A table of shear modulus and longitudinal speed of sound for crystals that contain caesium

What the table holds is the shear modulus and longitudinal speed of sound of 12 crystals that contain caesium, and every value comes from a PBEsol calculation run in VASP 6.6.1.

| crystal | structure | shear modulus (GPa) | longitudinal speed of sound (km/s) |
|---|---|---|---|
| Cs2TaNbO6 | Fm-3m | 122.05 | 6.8 |
| CsCdCO3F | P-6m2 | 19.06 | 4.2 |
| Cs2GaAgF6 | Fm-3m | 14.01 | 3.6 |
| CsKF2 | P4/mmm | 13.13 | 3.5 |
| Cs2GePbCl6 | Fm-3m | 12.37 | 3.3 |
| CsGeBr3 | cubic perovskite | 14.77 | 3.2 |
| CsCaBr3 | cubic perovskite | 11.87 | 3.2 |
| CsGeI3 | cubic perovskite | 12.72 | 2.8 |
| CsF | zinc blende | 2.18 | 2.4 |
| CsGeI2Br | Cm | 7.80 | 2.3 |
| CsNaI2 | P4/mmm | 5.30 | 2.3 |
| Cs2SnBr3Cl3 | Fmm2 | 6.19 | 2.2 |

Nothing in the table has a shear modulus above that of Cs2TaNbO6, 122.05 GPa, or below that of CsF, 2.18 GPa. Most of the time, the crystal with the higher shear modulus is also the one with the higher longitudinal speed of sound. Take CsGeBr3 and CsKF2, though. The shear modulus of CsGeBr3 is higher, 14.77 GPa to 13.13 GPa, but its longitudinal speed of sound, at 3.2 km/s, is lower than the 3.5 km/s of CsKF2. If you put Cs2SnBr3Cl3 next to CsF, you see the tendency fail again. The shear modulus of Cs2SnBr3Cl3 is higher (6.19 GPa against 2.18 GPa), but its longitudinal speed of sound (2.2 km/s) is lower than that of CsF (2.4 km/s). So keep in mind that some of these crystals exist only on paper. Calculations of this kind cannot say whether all of them can be made.